Calculations with optB86b-vdW in VASP give the band gap and lattice parameter c of 7 crystals of the CdI2 type, collected in the table. The mean atomic mass requires no calculation, as the formula determines it.

```
crystal	band gap (eV)	mean atomic mass (u)	c (Å)
SnS2	1.204	61	5.8760
HfS2	0.945	81	5.8442
HfSe2	0.349	112	6.1772
PtS2	0.294	86	4.9107
NbTe2	0.000	116	6.8095
GeSe2	0.000	77	6.0559
PtTe2	0.000	150	5.2421
```

NbTe2 has the largest lattice parameter c in the table at 6.8095 Å, while PtS2 has the smallest at 4.9107 Å. No consistent trend connects the band gap with the lattice parameter c here. The mean lattice parameter c is 5.5436 Å among the 3 crystals that contain sulfur and 6.0712 Å among the others.